**Values of longitudinal speed of sound and shear modulus in crystals of space group P-4m2**

This table covers 11 crystals of space group P-4m2. Their longitudinal speed of sound and shear modulus were obtained from calculations with MACE-MPA-0+D3(BJ) in MACE 0.3.16.

| crystal | longitudinal speed of sound (km/s) | shear modulus (GPa) |
|---|---|---|
| InAgSe2 | 3.206 | 8.4 |
| LiInSe2 | 3.538 | 14.5 |
| AlTlSb2 | 3.491 | 16.7 |
| GaIn3Sb2As2 | 3.788 | 20.4 |
| GaInSb2 | 3.698 | 20.6 |
| YAlN2 | 6.245 | 25.8 |
| GaAlSb2 | 4.354 | 26.1 |
| GaAlAs2 | 5.354 | 35.6 |
| GaAlP2 | 6.771 | 42.2 |
| SiSnC2 | 7.042 | 86.6 |
| GeSiC2 | 8.957 | 131.7 |

The longitudinal speed of sound and the shear modulus tend to rise together in this table. One departure from the trend concerns LiInSe2 and AlTlSb2. The longitudinal speed of sound is 3.538 km/s for LiInSe2 and 3.491 km/s for AlTlSb2, while the shear modulus is 14.5 GPa and 16.7 GPa respectively, so the shear modulus of LiInSe2 is lower. In the series GaAlP2 6.771 km/s, GaAlAs2 5.354 km/s, GaAlSb2 4.354 km/s, where one element moves down its group of the periodic table, the longitudinal speed of sound falls at each step.